This table covers 6 crystals of space group I4/mmm. Their density, mean nearest-neighbour distance and basal-plane Drude plasma energy were calculated in Quantum ESPRESSO at the PBEsol level.

```json
[
  {"crystal": "HfCo2Si2", "density (g/cm³)": 9.0, "mean nearest-neighbour distance (Å)": 2.341, "basal-plane Drude plasma energy (eV)": 3.8},
  {"crystal": "Pt2Si", "density (g/cm³)": 15.2, "mean nearest-neighbour distance (Å)": 2.461, "basal-plane Drude plasma energy (eV)": 6.0},
  {"crystal": "LaRu2P2", "density (g/cm³)": 7.8, "mean nearest-neighbour distance (Å)": 2.494, "basal-plane Drude plasma energy (eV)": 3.7},
  {"crystal": "Pt2Ge", "density (g/cm³)": 15.7, "mean nearest-neighbour distance (Å)": 2.525, "basal-plane Drude plasma energy (eV)": 5.8},
  {"crystal": "CuPt2", "density (g/cm³)": 18.2, "mean nearest-neighbour distance (Å)": 2.627, "basal-plane Drude plasma energy (eV)": 7.2},
  {"crystal": "Pt2Sn", "density (g/cm³)": 14.8, "mean nearest-neighbour distance (Å)": 2.697, "basal-plane Drude plasma energy (eV)": 7.0}
]
```

Crystals with a higher basal-plane Drude plasma energy tend to have a higher density as well. Compare Pt2Sn and Pt2Ge: Pt2Sn has the higher basal-plane Drude plasma energy, 7.0 eV against 5.8 eV, yet its density of 14.8 g/cm³ is lower than the 15.7 g/cm³ found for Pt2Ge.